**Table of formation energy, effective electron mass and effective hole mass for crystals that contain aluminium**

For 10 crystals that contain aluminium, the formation energy, effective electron mass and effective hole mass were calculated with PBEsol using Quantum ESPRESSO. The results are collected in the following table. Unlike the other columns, the mean atomic mass is derived from the formula alone and not from the calculations.

```
crystal        structure  formation energy (eV/atom)  mean atomic mass (u)  electron mass (mₑ)  hole mass (mₑ)
AlGa5As6            P31m                      -0.323                    69                0.05           0.113
Al4SbAs3            P3m1                      -0.326                    57                0.14           0.260
ScAl2In3N6          C2/m                      -0.625                    44                0.20           0.515
Al3Ga3AsP5          P3m1                      -0.464                    43                0.31           0.330
Al8As5P3            Amm2                      -0.485                    43                0.31           0.287
ScAlGa2S6             R3                      -1.021                    40                0.52           0.880
ScAl4Ga2InO12         P1                      -2.641                    30                0.35           4.412
CaZrAl2O6         P4/mmm                      -3.026                    28                0.59           0.766
Sc5AlN6             P31m                      -1.827                    28                0.43           0.368
NaAlH4          P4_2/nmc                      -0.071                     9                0.64           0.998
```

The data suggest that effective electron mass and effective hole mass are linked, in the sense that a larger effective hole mass is mostly found together with a larger effective electron mass. Against this tendency, CaZrAl2O6 has a larger effective electron mass than ScAl4Ga2InO12 (0.59 mₑ and 0.35 mₑ) but a smaller effective hole mass (0.766 mₑ and 4.412 mₑ).

The effective hole mass ranges from 0.113 mₑ for AlGa5As6 to 4.412 mₑ for ScAl4Ga2InO12. The 4 crystals that contain scandium have a mean effective hole mass of 1.544 mₑ, compared with 0.459 mₑ for the remaining ones.